### Crystals with the wurtzite structure: density, lattice parameter c, mean nearest-neighbour distance and band gap

We ran revPBE calculations in SIESTA 5.4.2 on 11 crystals with the wurtzite structure, and the table shows the resulting density, lattice parameter c, mean nearest-neighbour distance and band gap.

| crystal | density (g/cm³) | c (Å) | mean nearest-neighbour distance (Å) | band gap (eV) |
|---|---|---|---|---|
| InN | 6.38 | 5.870 | 2.213 | 0.0 |
| InP | 4.42 | 6.986 | 2.609 | 0.5 |
| AlN | 3.17 | 5.038 | 1.908 | 4.1 |
| NbN | 6.62 | 6.045 | 1.994 | 0.0 |
| ZnS | 3.81 | 6.397 | 2.396 | 2.2 |
| BN | 3.43 | 4.235 | 1.572 | 5.4 |
| SiC | 3.12 | 5.098 | 1.902 | 2.4 |
| GaN | 5.74 | 5.291 | 1.986 | 1.7 |
| SiSn | 4.24 | 7.110 | 2.650 | 0.2 |
| VN | 4.94 | 5.505 | 1.877 | 0.0 |
| MgTe | 3.54 | 7.566 | 2.848 | 2.5 |

A clean trend appears in the series BN 5.4 eV, AlN 4.1 eV, GaN 1.7 eV, InN 0.0 eV: as one element is exchanged for the next one down its group, the band gap goes down at each step. Crystals with a larger band gap mostly have a lower density, although the trend is not strict.

The tendency does not hold for BN and SiC. Although the band gap of BN is larger (5.4 eV against 2.4 eV), its density is higher than that of SiC (3.43 g/cm³ against 3.12 g/cm³). The same happens with GaN and SiSn: although the band gap of GaN is larger (1.7 eV compared with 0.2 eV), the density of GaN is higher, at 5.74 g/cm³ against 4.24 g/cm³ for SiSn.